## Crystals that contain hafnium: calculated Young's modulus, mean nearest-neighbour distance and bulk modulus

Using MACE at the MACE-MPA-0 level, I obtained the Young's modulus, mean nearest-neighbour distance and bulk modulus for 17 crystals that contain hafnium, as tabulated below. Note on the mass column: these values follow from the formulas and were not computed.

| crystal | structure | Young's modulus (GPa) | mean nearest-neighbour distance (Å) | mean atomic mass (u) | bulk modulus (GPa) |
|---|---|---|---|---|---|
| HfPt | CsCl type | 90.68 | 2.887 | 186.8 | 171.1 |
| Hf2VCo | P4/mmm | 146.61 | 2.774 | 116.7 | 120.7 |
| HfNiGe | P4/nmm | 178.79 | 2.567 | 103.3 | 148.5 |
| ZrHf3C4 | Pm-3m | 485.65 | 2.335 | 84.3 | 283.5 |
| HfTiC | R3m | 164.29 | 2.176 | 79.5 | 143.1 |
| KHf2BiO6 | Amm2 | 179.65 | 2.147 | 70.1 | 134.6 |
| ZrHfNb2N4 | P3m1 | 443.51 | 2.236 | 63.9 | 315.2 |
| Ba3ZrHfSnO9 | Amm2 | 218.55 | 2.268 | 63.0 | 145.2 |
| HfTiC2 | P4/mmm | 454.69 | 2.257 | 62.6 | 244.8 |
| Zr2HfS6 | P-3m1 | 142.30 | 2.584 | 61.5 | 84.5 |
| ZrHfCrN3 | P3m1 | 289.62 | 2.170 | 60.6 | 231.4 |
| HfZnO3 | R-3c | 225.45 | 1.978 | 58.4 | 186.6 |
| ZrHf2SnO8 | R3m | 256.04 | 2.202 | 57.9 | 239.5 |
| Y2HfTiO7 | C2/m | 99.11 | 1.969 | 46.9 | 113.2 |
| ZrHfTi4N6 | Pm | 348.86 | 2.151 | 45.4 | 251.5 |
| Hf2Si3GeN8 | Pm | 120.07 | 1.805 | 44.7 | 152.9 |
| Zr2HfSiO8 | R-3m | 201.36 | 2.067 | 43.1 | 233.1 |

ZrHfNb2N4 shows the highest bulk modulus in the table, 315.2 GPa, while Zr2HfS6 shows the lowest, 84.5 GPa. Crystals with a higher Young's modulus tend to have a higher bulk modulus as well.

Compare KHf2BiO6 and HfPt. The Young's modulus of KHf2BiO6 is higher (179.65 GPa against 90.68 GPa), but its bulk modulus is lower (134.6 GPa against 171.1 GPa), contrary to the tendency. The tendency fails as well for HfTiC against Hf2Si3GeN8: the Young's modulus is higher for HfTiC (164.29 GPa vs. 120.07 GPa), but the bulk modulus of HfTiC is lower (143.1 GPa vs. 152.9 GPa). Averaged over the 8 crystals that contain zirconium, the bulk modulus is 223.0 GPa. The remaining crystals average 157.3 GPa.